### Calculated defect formation energy, outward shift of the neighbours and maximum shift of a host atom for point defects in crystals that contain oxygen

Below are the defect formation energy, outward shift of the neighbours and maximum shift of a host atom of 12 point defects in crystals that contain oxygen. All values were calculated with SevenNet-0 using SevenNet 0.13.0.

```
crystal       crystal structure                                                               defect  defect formation energy (eV)  mean outward shift of neighbours (Å)  max. shift of a host atom (Å)
NbPO5                    P4/nmm                                          P vacancy, cell of 27 atoms                         15.32                                 -0.44                          0.925
MgZnO2                     R-3m                           O vacancy (next to 6 Zn), cell of 31 atoms                          4.72                                 -0.09                          0.698
Ba2CuO2F                   R-3m                                         Ba vacancy, cell of 41 atoms                          4.80                                  0.35                          0.379
BaSrTi2O6                  I4mm                            O vacancy (6-fold site), cell of 39 atoms                          4.77                                  0.37                          0.371
ZrHfO4                    P-4m2  Zr vacancy, +1% biaxial strain in the (001) plane, cell of 23 atoms                         15.32                                  0.33                          0.357
BaZrO3         cubic perovskite                                         Zr vacancy, cell of 34 atoms                         15.38                                  0.11                          0.242
Mg3HgO4                    Cmmm                    Hg-on-Mg antisite (site 1 of 2), cell of 32 atoms                          4.96                                  0.21                          0.240
Al2GaInO6                    R3                                  Ga-on-In antisite, cell of 40 atoms                         -0.82                                 -0.11                          0.168
Ba2BiSbCl2O4               Amm2                                          O vacancy, cell of 29 atoms                          4.13                                  0.08                          0.165
BaSb2O6                   P-31m                                          O vacancy, cell of 26 atoms                          4.21                                 -0.04                          0.155
Mg2ZnO3                   P-3m1                                  Mg-on-Zn antisite, cell of 48 atoms                         -2.81                                 -0.03                          0.030
Na6BrClO2                 Fm-3m                                  Br-on-Cl antisite, cell of 40 atoms                          0.29                                  0.02                          0.020
```

On the whole, the defect formation energy follows the maximum shift of a host atom upward, although some crystals may not fit the trend. The trend does not hold for the O vacancy in MgZnO2 compared with the Zr vacancy in BaZrO3. With 0.698 Å against 0.242 Å, the O vacancy in MgZnO2 has the larger maximum shift of a host atom, but its defect formation energy of 4.72 eV is lower than that of the Zr vacancy in BaZrO3, which is 15.38 eV.

The Zr vacancy in BaZrO3 and the Hg-on-Mg antisite in Mg3HgO4 have almost the same maximum shift of a host atom (0.242 Å and 0.240 Å), but their defect formation energy differs clearly, 15.38 eV against 4.96 eV. Of the crystals in the table, the Zr vacancy in BaZrO3 has the highest defect formation energy, at 15.38 eV, and the Mg-on-Zn antisite in Mg2ZnO3 the lowest, at -2.81 eV.

For these defects, which are neutral, the energies assume atoms are exchanged with the pure elements.